### Point defects in crystals that contain cadmium: gap between filled and empty levels and defect formation energy

For 11 point defects in crystals that contain cadmium we calculated gap between filled and empty levels and defect formation energy with PBEsol, using Quantum ESPRESSO, and collected the results in the table.

```
crystal      crystal structure                                             defect  gap between filled and empty levels (eV)  defect formation energy (eV)
Cd2SeS                      Cm                   S interstitial, cell of 37 atoms                                      0.58                          1.14
Mg2ZnCdO4                 R-3m                       Cd vacancy, cell of 31 atoms                                      0.00                          4.02
Sr5CdO6                   Pmmm         Sr vacancy (site 3 of 3), cell of 23 atoms                                      0.00                          7.88
CaCdF4                    R-3m                Cd-on-Ca antisite, cell of 24 atoms                                      3.85                          5.40
Cd2AsP3                     C2                       Cd vacancy, cell of 23 atoms                                      0.00                          2.36
ZnCd2SeS2                 P3m1          S vacancy (site 3 of 4), cell of 35 atoms                                      0.61                          2.88
Zn4CdSe5                   R3m  Cd-on-Zn antisite (site 2 of 4), cell of 30 atoms                                      0.80                          0.27
Zn3CdSe2S2                Cmm2                        S vacancy, cell of 31 atoms                                      1.72                          3.10
Zn3Cd3Te4S2               P3m1  Te-on-S antisite (next to 4 Cd), cell of 36 atoms                                      0.04                          0.54
Na2Cd3S4                 P-43m         Na vacancy (site 1 of 2), cell of 35 atoms                                      0.00                          2.21
Ba3CdF8                     Pm         Ba vacancy (site 1 of 3), cell of 23 atoms                                      0.00                         12.58
```

Sorting the crystals by gap between filled and empty levels leaves the defect formation energies without a clear trend. The defect energies are for neutral defects, with atoms exchanged with the pure elements.